Calculated elastic constant C13 and formation energy for crystals that contain copper

This table holds calculated elastic constant C13 and formation energy for 13 crystals that contain copper. The method was PET-OMat-S, and the program UPET.

```
crystal      structure  C13 (GPa)  formation energy (eV/atom)
CuAgAuSn          P3m1      63.94                        0.03
CuRuSi2         P4/mmm     113.72                       -0.15
Mg4Cu4Se3S5        R3m      43.53                       -0.68
CuAgIrRu          P4mm     130.99                        0.16
Cr2Cu2AsP         P4mm      65.82                       -0.05
KCuWN2           P-4m2      25.11                        0.13
CoCu              R-3m      87.24                        0.14
Al3FeNi3Cu        P4mm     133.36                       -0.43
Ti3NbCu2        P4/mmm     102.59                       -0.03
AlCoCu            I4mm     133.48                       -0.21
CuPtIrRu          P4mm     169.63                       -0.03
Sm2CuS4         I4/mmm      53.78                       -1.37
NiCuRu2            R3m     119.29                        0.15
```

- Of all entries, CuPtIrRu has the highest elastic constant C13 (169.63 GPa) and KCuWN2 the lowest (25.11 GPa).
- A plot of the formation energy against the elastic constant C13 for these crystals would show no clear trend.
- For the 4 entries that contain ruthenium, the mean elastic constant C13 comes to 133.41 GPa. The rest of the table averages 78.76 GPa.

The calculations do not establish that every one of these crystals can be produced. Some of them exist only on paper.